This brief covers 10 crystals with the Heusler structure. The Fermi velocity, lattice parameter a and density of states near the Fermi level in the table come from my PW91 calculations in VASP 6.6.1.

```
crystal  mean Fermi velocity (×10⁵ m/s)  a (Å)  DOS within 0.2 eV of the Fermi level (states/eV per atom)
VCo2Sn                              1.5   6.02                                                       1.08
VFe2Si                              1.5   5.63                                                       0.98
VMn2Si                              2.4   5.67                                                       0.72
AlCu2Ru                             3.8   5.94                                                       0.63
RbTl2Bi                             5.6   8.29                                                       0.18
ZrAlCu2                             7.0   6.25                                                       0.32
LiGa2Ir                             7.6   6.11                                                       0.42
LiGa2Rh                             7.7   6.09                                                       0.42
AlCu2Pt                            10.1   6.01                                                       0.33
LiMg2Ag                            10.4   6.68                                                       0.34
```

Of all entries, RbTl2Bi shows the largest lattice parameter a, 8.29 Å. At the other end is VFe2Si, with 5.63 Å. The lattice parameter a and the density of states near the Fermi level tend to move in opposite directions in this table.

LiGa2Ir and AlCu2Pt do not fit the tendency. With 6.11 Å against 6.01 Å, LiGa2Ir has the larger lattice parameter a, while its density of states near the Fermi level of 0.42 states/eV per atom is higher than the 0.33 states/eV per atom of AlCu2Pt. I note that VCo2Sn and AlCu2Ru are close in lattice parameter a, 6.02 Å versus 5.94 Å, yet far apart in density of states near the Fermi level, 1.08 states/eV per atom versus 0.63 states/eV per atom.